**Calculated Fermi velocity and mean nearest-neighbour distance of crystals that contain nickel**

The table below lists the Fermi velocity and mean nearest-neighbour distance of 13 crystals that contain nickel, as calculated with AM05 in SIESTA 5.4.2.

| crystal | structure | mean Fermi velocity (×10⁵ m/s) | mean nearest-neighbour distance (Å) |
|---|---|---|---|
| CoNi | CsCl type | 2.112 | 2.396 |
| NiRu | P4/mmm | 3.808 | 2.559 |
| Ni2NCl | P3m1 | 2.401 | 1.909 |
| Al2NiRh | Heusler | 4.901 | 2.541 |
| NiSi | Pmmn | 5.783 | 2.347 |
| NiMo3 | P2/m | 3.479 | 2.594 |
| FeNi | P4/mmm | 4.558 | 2.470 |
| NiCu3 | Cmmm | 5.477 | 2.416 |
| Ti2NiMo | Heusler | 3.490 | 2.631 |
| NiH | rock salt | 4.302 | 1.833 |
| AlNi | P4/mmm | 6.958 | 2.483 |
| NbAlNiRu | P4mm | 3.300 | 2.567 |
| NiW | P4/mmm | 3.943 | 2.626 |

The mean nearest-neighbour distances range from 1.833 Å for NiH to 2.631 Å for Ti2NiMo. No tendency linking the mean nearest-neighbour distance to the Fermi velocity could be identified from these data. For FeNi and AlNi, the mean nearest-neighbour distances agree closely (2.470 Å and 2.483 Å), while the Fermi velocity is 4.558 ×10⁵ m/s for the first and 6.958 ×10⁵ m/s for the second.